Below are 20 crystals that contain iron. The volume per atom, formation energy and density shown for them are PET-OMat-S results from UPET.

| crystal | structure | volume per atom (Å³) | formation energy (eV/atom) | density (g/cm³) |
|---|---|---|---|---|
| TaFe | Cmmm | 14.53 | 0.051 | 13.534 |
| FeCoNi8PdPt | Pm | 11.75 | −0.026 | 10.434 |
| ScHfFe4 | F-43m | 14.07 | −0.296 | 8.791 |
| FeNi3 | P4/mmm | 10.96 | −0.036 | 8.781 |
| FeCoNi | P3m1 | 11.09 | 0.018 | 8.659 |
| FeCo2 | C2/m | 11.16 | 0.029 | 8.617 |
| ZnFeNi2 | Pmmm | 11.68 | −0.123 | 8.483 |
| FeMoB | Fmmm | 10.82 | −0.184 | 8.319 |
| FeTe | NiAs type | 19.06 | 0.078 | 7.989 |
| LuFeTe3 | cubic perovskite | 27.28 | −0.011 | 7.471 |
| FeNi2B3 | C2/m | 7.96 | −0.271 | 7.147 |
| Fe3NiSi2 | Amm2 | 11.03 | −0.280 | 7.086 |
| Fe3CoB4 | Pc | 7.94 | −0.358 | 7.054 |
| Al8Fe4Co3Ni | Pm-3m | 11.69 | −0.490 | 5.992 |
| Fe3Bi3S8 | R-3m | 23.11 | −0.202 | 5.395 |
| FeCuSe2 | P3m1 | 21.36 | −0.104 | 5.390 |
| CaFe2P2 | I4/mmm | 14.45 | −0.860 | 4.913 |
| YFeS3 | cubic perovskite | 18.38 | −0.758 | 4.353 |
| FeP4 | C2/c | 14.52 | −0.410 | 4.112 |
| Li2FeP2S6 | P312 | 18.99 | −0.586 | 2.576 |

Now compare the density with the formation energy. Crystals whose density is higher mostly have a higher formation energy too. This is a tendency, not a strict rule. Compare ScHfFe4 with LuFeTe3. The density is 8.791 g/cm³ for ScHfFe4 and 7.471 g/cm³ for LuFeTe3. The formation energy is −0.296 eV/atom for ScHfFe4 and −0.011 eV/atom for LuFeTe3. So here the trend breaks, since the formation energy of ScHfFe4 is lower. TaFe has the highest density here, 13.534 g/cm³. Li2FeP2S6 has the lowest, 2.576 g/cm³.